A table of longitudinal speed of sound, transverse speed of sound and density for crystals of space group P-43m

This table gives calculated values of longitudinal speed of sound, transverse speed of sound and density for 8 crystals of space group P-43m. The calculations were done with PET-OMat-S in UPET 0.3.1.

<table>
<tr><th>crystal</th><th>longitudinal speed of sound (km/s)</th><th>transverse speed of sound (km/s)</th><th>density (g/cm³)</th></tr>
<tr><td>V4Co4Si3Sn</td><td>6.74</td><td>3.678</td><td>6.35</td></tr>
<tr><td>AlB3As4</td><td>6.69</td><td>4.056</td><td>4.55</td></tr>
<tr><td>Si4Ge3Sn</td><td>5.66</td><td>3.393</td><td>3.98</td></tr>
<tr><td>Ti4Pd3PtGe4</td><td>5.21</td><td>2.671</td><td>7.79</td></tr>
<tr><td>Zn4SeS3</td><td>5.02</td><td>2.741</td><td>4.31</td></tr>
<tr><td>Zr4NiPd3Sn4</td><td>4.95</td><td>2.710</td><td>7.96</td></tr>
<tr><td>Ge7C</td><td>4.90</td><td>2.827</td><td>5.27</td></tr>
<tr><td>Sr4GeBr4</td><td>2.93</td><td>1.109</td><td>3.27</td></tr>
</table>

For these crystals, the longitudinal speed of sound and the density do not appear to be related in any clear way. The longitudinal speed of sound of Zr4NiPd3Sn4 is 4.95 km/s, very close to the 4.90 km/s of Ge7C. Their density, on the other hand, is quite different, at 7.96 g/cm³ and 5.27 g/cm³.